### Electron affinity, band gap and ionisation energy for a set of films that contain bromine

The table lists electron affinity, band gap and ionisation energy for 11 films that contain bromine. All values were calculated with PBE in VASP 6.6.1. Geometries come from a prior relaxation with PBEsol.

| crystal | crystal structure | film | electron affinity (eV) | band gap (eV) | ionisation energy (eV) |
|---|---|---|---|---|---|
| Li3Al3Br2F10(110) | – | 9 Å, Br at the surface | 2.7 | 4.6 | 7.34 |
| Mg3H2Br2Cl2(100) | – | 7 Å, Br at the surface | 3.0 | 4.2 | 7.25 |
| LiBr(10-10) | wurtzite | 14.3 Å | 2.1 | 4.9 | 7.06 |
| PbBr2(100) | rutile | 17.6 Å | 3.9 | 2.6 | 6.54 |
| CdSbS2Br(010) | C2/m | 7.8 Å | 4.2 | 1.9 | 6.07 |
| Tl2BrCl(11-20) | R-3m | 9.1 Å | 2.5 | 2.9 | 5.46 |
| Hg2PBr(11-20) | R3m | 8.6 Å | 4.1 | 1.2 | 5.27 |
| CsBr(110) | CsCl type | 12.0 Å | 1.2 | 4.0 | 5.19 |
| Si2Ge2Br(010) | – | 13 Å, H-capped, Br at the surface | 4.9 | 0.3 | 5.17 |
| LiAg2Br3(100) | Cmmm | 8.4 Å | 4.0 | 1.0 | 5.00 |
| CaCdAsBr(11-20) | P-6m2 | 9.6 Å | 3.0 | 1.5 | 4.49 |

The ionisation energy is highest for Li3Al3Br2F10(110) and lowest for CaCdAsBr(11-20), at 7.34 eV and 4.49 eV respectively. As a rule, the entries with a larger band gap are also those with a higher ionisation energy. CsBr(110) and CdSbS2Br(010) go against this: CsBr(110) has the larger band gap of the two (4.0 eV against 1.9 eV), yet its ionisation energy is lower, 5.19 eV against 6.07 eV.